Table of change in volume per atom and density of states near the Fermi level for point defects in crystals that contain titanium

The values below are change in volume per atom and density of states near the Fermi level of 9 point defects in crystals that contain titanium, computed with r2SCAN+SOC as implemented in the unnamed code.

| crystal | crystal structure | defect | change in volume (%) | DOS within 0.4 eV of the Fermi level (states/eV per atom) |
|---|---|---|---|---|
| Ti3In | P6_3/mmc | Pb-doped, cell of 24 atoms | 0.30 | 1.079 |
| TiS | NiAs type | V-doped, cell of 36 atoms | -0.58 | 0.624 |
| TiTaAl2 | P4/mmm | Zn-doped, cell of 32 atoms | -0.26 | 0.569 |
| Ti2SbP | P6_3/mmc | Sn-doped, cell of 32 atoms | 0.06 | 0.515 |
| Ti2N | rutile | 12.5% Hf | 3.28 | 0.461 |
| TiAlCu2 | Heusler | Nb-doped, cell of 32 atoms | 0.54 | 0.442 |
| TiAl3 | I4/mmm | 8.33% Hg | 1.94 | 0.409 |
| Ti4AlRu5 | P4/mmm | 25% Hf | 3.50 | 0.264 |
| TiC | rock salt | Ge-doped, cell of 54 atoms | 2.31 | 0.152 |

The highest density of states near the Fermi level in the table belongs to Pb-doped Ti3In (1.079 states/eV per atom), the lowest to Ge-doped TiC (0.152 states/eV per atom). The change in volume per atom generally runs against the density of states near the Fermi level: a higher density of states near the Fermi level mostly comes with a smaller change in volume per atom. Pb-doped Ti3In has a higher density of states near the Fermi level than Zn-doped TiTaAl2 (1.079 states/eV per atom against 0.569 states/eV per atom), yet its change in volume per atom is larger: 0.30 % against -0.26 %. Ti2N with 12.5% Hf and TiAl3 with 8.33% Hg also break the tendency: Ti2N with 12.5% Hf has the higher density of states near the Fermi level, 0.461 states/eV per atom compared with 0.409 states/eV per atom, while its change in volume per atom of 3.28 % is larger than the 1.94 % of TiAl3 with 8.33% Hg.